### Surface energy and mean nearest-neighbour distance in a set of films that contain tungsten

The table gives the surface energy and mean nearest-neighbour distance of 7 films that contain tungsten, all of which I computed at the PBEsol level using VASP.

| crystal | crystal structure | film | surface energy (J/m²) | mean nearest-neighbour distance (Å) |
|---|---|---|---|---|
| RhWS2O2(010) | Cmmm | 8.0 Å | 0.73 | 2.102 |
| TiW6(110) | C2/m | 4.3 Å | 3.65 | 2.490 |
| W3Si4Ge2(001) | C2/m | 4.5 Å | 2.29 | 2.500 |
| NbWSi4(010) | P2_1/m | 6.9 Å | 2.38 | 2.562 |
| WSiGe(110) | P4/mmm | 4.6 Å | 2.07 | 2.569 |
| In2WMoAs2(100) | C2/m | 9.3 Å | 0.49 | 2.661 |
| TaW6(001) | C2/m | 21.0 Å | 4.09 | 2.693 |

Of all entries, TaW6(001) has the largest mean nearest-neighbour distance (2.693 Å) and RhWS2O2(010) the smallest (2.102 Å). I find no clear relation between the surface energy and the mean nearest-neighbour distance in this set.